**Computed in-plane Young's modulus and mean nearest-neighbour distance of single layers that contain selenium**

Below are the in-plane Young's modulus and mean nearest-neighbour distance of 11 single layers that contain selenium. These were computed, not measured. We used PBE as run in SIESTA.

| crystal | in-plane Young's modulus (N/m) | mean nearest-neighbour distance (Å) |
|---|---|---|
| Bi2TeSe2 | 53.99 | 2.991 |
| Y2Se3 | 72.93 | 2.816 |
| WSe2 | 114.89 | 2.588 |
| HfSe2 | 67.70 | 2.695 |
| SnSeS | 59.21 | 2.678 |
| TaSe2 | 77.36 | 2.635 |
| SnSe2 | 56.79 | 2.777 |
| MoTeSe | 90.66 | 2.643 |
| MoSeS | 112.65 | 2.475 |
| Sc2TeSe2 | 79.08 | 2.719 |
| HfSeS | 73.58 | 2.601 |

Mean nearest-neighbour distance and in-plane Young's modulus tended to move in opposite directions. A larger mean nearest-neighbour distance usually came with a lower in-plane Young's modulus. Compare Y2Se3 with SnSeS. The mean nearest-neighbour distance of Y2Se3 was 2.816 Å, that of SnSeS was 2.678 Å. The in-plane Young's modulus came to 72.93 N/m and 59.21 N/m. So the in-plane Young's modulus of Y2Se3 was higher, against the tendency. MoTeSe and HfSeS also broke the trend. The mean nearest-neighbour distance of MoTeSe was 2.643 Å, and that of HfSeS was 2.601 Å. So MoTeSe had the larger mean nearest-neighbour distance. Even so, its in-plane Young's modulus of 90.66 N/m was higher than the 73.58 N/m of HfSeS. The mean nearest-neighbour distance ranged from 2.475 Å for MoSeS to 2.991 Å for Bi2TeSe2. WSe2 and HfSeS had nearly the same mean nearest-neighbour distance, 2.588 Å and 2.601 Å. Their in-plane Young's modulus differed clearly: 114.89 N/m against 73.58 N/m.